The following values of surface energy and mean nearest-neighbour distance were computed for 16 films with (110) faces that contain oxygen. All calculations were performed with PET-OMat-S in UPET.

| crystal | crystal structure | film | surface energy (J/m²) | mean nearest-neighbour distance (Å) |
|---|---|---|---|---|
| MnNiO2(110) | P4/mmm | 8.7 Å | 0.6 | 2.1413 |
| MgVO3(110) | Cmcm | 14.0 Å | 1.2 | 1.8266 |
| BiVO4(110) | I4_1/amd | 7.8 Å | 0.5 | 1.8459 |
| YTaO4(110) | C2/c | 14.2 Å | 1.0 | 1.9712 |
| In2Ge2O7(110) | C2/m | 5.3 Å | 0.8 | 1.8427 |
| CdO(110) | zinc blende | 10.9 Å | 0.7 | 2.1797 |
| SiO2(110) | C222_1 | 13.2 Å | 1.8 | 1.5930 |
| LiCuO(110) | I4/mmm | 12.0 Å | 0.4 | 1.8894 |
| LuVO4(110) | I4_1/amd | 7.4 Å | 0.8 | 1.8214 |
| ZnO(110) | rock salt | 9.1 Å | 1.4 | 2.0658 |
| SrEuO2(110) | P4/mmm | 5.1 Å | 0.3 | 2.3968 |
| MgO(110) | rock salt | 7.4 Å | 2.2 | 2.0604 |
| Ba2YTaO6(110) | Fm-3m | 9.0 Å | 1.2 | 2.1642 |
| GeO2(110) | rutile | 6.3 Å | 0.6 | 1.8396 |
| Zn3SO2(110) | Cmc2_1 | 15.5 Å | 0.5 | 2.0419 |
| TaNO(110) | P2_1/c | 3.5 Å | 1.2 | 1.9263 |

No clear relation between the mean nearest-neighbour distance and the surface energy can be seen in this table. With mean nearest-neighbour distance values of 2.0658 Å and 2.0604 Å, ZnO(110) and MgO(110) are nearly matched, but the surface energy of ZnO(110) (1.4 J/m²) differs clearly from that of MgO(110) (2.2 J/m²). The largest mean nearest-neighbour distance in the table is found for SrEuO2(110), at 2.3968 Å, and the smallest mean nearest-neighbour distance for SiO2(110), at 1.5930 Å.